Minimum direct gap, effective hole mass and effective electron mass of crystals that contain antimony

The minimum direct gap, effective hole mass and effective electron mass of 15 crystals that contain antimony in this table come from PBEsol calculations in VASP. Mean atomic mass is fixed by the formula, so it is not a result of these calculations.

```json
[
  {"crystal": "Al2GaInSbAs3 (Amm2)", "mean atomic mass (u)": 73.1, "minimum direct gap (eV)": 0.438, "hole mass (mₑ)": 0.11, "electron mass (mₑ)": 0.1},
  {"crystal": "Al5BiSb4 (R3m)", "mean atomic mass (u)": 83.1, "minimum direct gap (eV)": 0.874, "hole mass (mₑ)": 0.14, "electron mass (mₑ)": 0.1},
  {"crystal": "Al4GaSbAs4 (R3m)", "mean atomic mass (u)": 59.9, "minimum direct gap (eV)": 0.644, "hole mass (mₑ)": 0.19, "electron mass (mₑ)": 0.3},
  {"crystal": "B5Sb4As (R3m)", "mean atomic mass (u)": 61.6, "minimum direct gap (eV)": 0.788, "hole mass (mₑ)": 0.21, "electron mass (mₑ)": 0.3},
  {"crystal": "B3SbAs2 (Imm2)", "mean atomic mass (u)": 50.7, "minimum direct gap (eV)": 1.282, "hole mass (mₑ)": 0.23, "electron mass (mₑ)": 0.3},
  {"crystal": "Al7Sb2As5 (R3m)", "mean atomic mass (u)": 57.6, "minimum direct gap (eV)": 0.575, "hole mass (mₑ)": 0.28, "electron mass (mₑ)": 0.3},
  {"crystal": "CuSbS2 (R3m)", "mean atomic mass (u)": 62.4, "minimum direct gap (eV)": 1.172, "hole mass (mₑ)": 0.28, "electron mass (mₑ)": 0.7},
  {"crystal": "InSbSe3 (Cc)", "mean atomic mass (u)": 94.7, "minimum direct gap (eV)": 1.033, "hole mass (mₑ)": 0.50, "electron mass (mₑ)": 0.5},
  {"crystal": "Sb2TeS2 (I4_1md)", "mean atomic mass (u)": 87.0, "minimum direct gap (eV)": 1.096, "hole mass (mₑ)": 0.54, "electron mass (mₑ)": 0.6},
  {"crystal": "CsSb2Se4 (P-1)", "mean atomic mass (u)": 98.9, "minimum direct gap (eV)": 1.190, "hole mass (mₑ)": 0.57, "electron mass (mₑ)": 0.5},
  {"crystal": "InCdSbS4 (I-4)", "mean atomic mass (u)": 68.2, "minimum direct gap (eV)": 1.427, "hole mass (mₑ)": 0.65, "electron mass (mₑ)": 0.6},
  {"crystal": "GaSb2N3 (Cm)", "mean atomic mass (u)": 59.2, "minimum direct gap (eV)": 0.879, "hole mass (mₑ)": 0.75, "electron mass (mₑ)": 0.8},
  {"crystal": "Nb2SbAsO8 (P1)", "mean atomic mass (u)": 42.5, "minimum direct gap (eV)": 1.994, "hole mass (mₑ)": 1.01, "electron mass (mₑ)": 1.4},
  {"crystal": "Sb2O3 (Fdd2)", "mean atomic mass (u)": 58.3, "minimum direct gap (eV)": 2.850, "hole mass (mₑ)": 1.04, "electron mass (mₑ)": 0.9},
  {"crystal": "Pb2SbPO6 (Pmm2)", "mean atomic mass (u)": 66.3, "minimum direct gap (eV)": 0.840, "hole mass (mₑ)": 1.45, "electron mass (mₑ)": 0.4}
]
```

A larger effective hole mass is mostly found in crystals whose effective electron mass is larger. An exception: CuSbS2 has a larger effective electron mass than Pb2SbPO6 (0.7 mₑ against 0.4 mₑ), while its effective hole mass is smaller (0.28 mₑ against 1.45 mₑ). Pb2SbPO6 has the largest effective hole mass in the table, 1.45 mₑ, and Al2GaInSbAs3 the smallest, 0.11 mₑ.